### Calculated volume per atom and degree of spin polarisation near the Fermi level for crystals that contain cobalt

The table lists volume per atom and degree of spin polarisation near the Fermi level for 7 crystals that contain cobalt. All values are calculated with PBE in VASP 6.6.1.

\begin{tabular}{lrr}
\hline
crystal & volume per atom (Å³) & degree of spin polarisation (\%) \\
\hline
Co3Sn2SeS (R3m) & 16.25 & 59 \\
Mn2CoSn (F-43m) & 14.39 & 58 \\
CoIr (C2/m) & 12.81 & 1 \\
AlCo (Pmmn) & 12.22 & 14 \\
Co4CuRu (C2/m) & 11.58 & 35 \\
Fe2CoNi (R3m) & 11.39 & 68 \\
Co3SnC (Pm-3m) & 11.35 & 24 \\
\hline
\end{tabular}

Degree of spin polarisation near the Fermi level is highest for Fe2CoNi (68 %) and lowest for CoIr (1 %). Degree of spin polarisation near the Fermi level and volume per atom show no clear relation in this table. Volumes from PBE tend to be slightly too large, which makes the densities slightly too low.